Films that contain phosphorus: band gap and surface energy

Here we compare 10 films that contain phosphorus by their band gap and surface energy. Every value comes from a PBE calculation in VASP.

\begin{tabular}{lrrrr}
\hline
crystal & crystal structure & film & band gap (eV) & surface energy (J/m²) \\
\hline
GaInSbP(11-20) & P3m1 & 6.4 Å & 0.335 & 0.25 \\
AlGaPN(11-20) & P3m1 & 10.6 Å & 0.416 & 0.26 \\
Ga2In3P5(100) & I-4m2 & 4.1 Å & 1.382 & 0.49 \\
Al2InAs2P(100) & Imm2 & 4.1 Å & 1.893 & 0.53 \\
Ga4As3P(11-20) & R3m & 8.0 Å & 1.124 & 0.57 \\
Al4As3P(010) & Cm & 4.0 Å & 2.007 & 0.59 \\
Al2InP3(11-20) & P3m1 & 8.0 Å & 1.460 & 0.71 \\
Al4GaAsP4(010) & Cm & 7.9 Å & 1.330 & 0.81 \\
Al3AsP2(100) & Imm2 & 11.8 Å & 1.181 & 0.82 \\
TaNbAsP(010) & Pc & 4.8 Å & 0.000 & 1.64 \\
\hline
\end{tabular}

The surface energies scatter without a clear trend when we order the crystals by band gap. On average, the surface energy comes to 0.83 J/m² for the 6 crystals that contain arsenic and to 0.43 J/m² for the rest.